### Calculated band gap and effective electron mass across crystals that contain calcium

Using RPBE in SIESTA, we calculated the band gap and effective electron mass of 9 crystals that contain calcium, and the results are listed below. Before these calculations, the crystal structures were relaxed with LDA. The column for mean atomic mass is taken from the formula of each crystal, not from the calculations.

| crystal | structure | band gap (eV) | mean atomic mass (u) | electron mass (mₑ) |
|---|---|---|---|---|
| RbCaCl3 | cubic perovskite | 5.64 | 46 | 0.61 |
| Rb4Ca3CdCl12 | Im-3m | 4.89 | 50 | 0.55 |
| Rb2CaCdCl6 | P4/mmm | 4.27 | 54 | 0.45 |
| Ca2TaAlO6 | I4/m | 4.14 | 38 | 1.26 |
| BaCaHf2O6 | Pm | 3.55 | 63 | 0.54 |
| Rb4CaCd3Cl12 | Im-3m | 3.19 | 57 | 0.36 |
| BaCaZr2O6 | Pm | 3.11 | 46 | 0.56 |
| BaCaTi2O6 | Pm | 2.12 | 37 | 0.66 |
| BaCaSn2O6 | Pm | 1.30 | 51 | 0.20 |

- The table spans effective electron mass values from 0.20 mₑ for BaCaSn2O6 up to 1.26 mₑ for Ca2TaAlO6.
- Crystals with a higher mean atomic mass tend to have a smaller effective electron mass, though there are exceptions.
- Counterexample: BaCaHf2O6, mean atomic mass 63 u, effective electron mass 0.54 mₑ, against BaCaSn2O6, mean atomic mass 51 u, effective electron mass 0.20 mₑ. The mean atomic mass is higher for BaCaHf2O6, the effective electron mass larger.
- The series BaCaTi2O6 0.66 mₑ, BaCaZr2O6 0.56 mₑ, BaCaHf2O6 0.54 mₑ swaps a single element for the next one down the same group, and the effective electron mass goes down each time.